The maximum atomic spin moments of 12 crystals that contain iron are given below. These values come from calculations with optB88-vdW in SIESTA. The crystal structures were relaxed beforehand with PBE. The calculations do not produce the mean atomic mass. That value is fixed by the composition of each crystal.

```
crystal,mean atomic mass (u),max. spin moment of an atom (μB)
GaFeO3 (R32),34.71,4.07
ZnFeNiO4 (Imma),34.84,1.34
BeFeNi2 (P4/mmm),45.56,2.61
FeGe (P6/mmm),64.24,1.55
Y4MgScFe2 (R-3m),67.07,2.23
MnFeCo9Pt (P3m1),69.69,2.94
CdFe (P6/mmm),84.13,2.55
FeSn (P6/mmm),87.28,1.98
FeSb (P6/mmm),88.80,2.15
Fe2PdPt (Pmmm),103.30,2.93
Fe2PdPt (Cmcm),103.30,2.93
Fe2PdPt (P4/mmm),103.30,2.94
```

The largest maximum atomic spin moment in the table belongs to GaFeO3, at 4.07 μB. The smallest belongs to ZnFeNiO4, at 1.34 μB. We look for a trend between the maximum atomic spin moment and the mean atomic mass. This table shows none. Take MnFeCo9Pt (maximum atomic spin moment 2.94 μB) and Fe2PdPt (Cmcm) (maximum atomic spin moment 2.93 μB). These values are close. The mean atomic masses, 69.69 u and 103.30 u, are not.